**Formation energy and volume per atom of crystals of space group Pm-3m**

The following table gives calculated values of formation energy and volume per atom for 15 crystals of space group Pm-3m. All values were obtained with PBEsol in SIESTA.

```
crystal   formation energy (eV/atom)  volume per atom (Å³)
Zn3PbS4                        -0.42                18.813
Mg3ZnTe4                       -0.65                25.198
MgAg3C                          0.53                15.937
Ca3PbF8                        -3.71                14.333
NaLi3H4                        -0.40                 9.643
Ta4CN3                         -1.17                10.615
LaB6                           -0.55                10.255
La4Se3S                        -2.10                27.017
Zr4PN3                         -1.68                13.525
La4O                           -1.24                26.871
Mg3CuO4                        -2.29                 9.401
V4CN3                          -1.23                 8.585
ScCd3C                          0.69                18.948
HfNb3N4                        -1.58                10.819
CaSn3Se4                       -0.91                26.754
```

- At the extremes of the table are La4Se3S, whose volume per atom of 27.017 Å³ is the largest volume per atom listed, and V4CN3, whose volume per atom of 8.585 Å³ is the smallest volume per atom.
- The volume per atom and the formation energy show no discernible correlation here.
- A mean volume per atom of 10.886 Å³ is found for the 4 crystals that contain nitrogen, as against 18.470 Å³ for the rest of the table.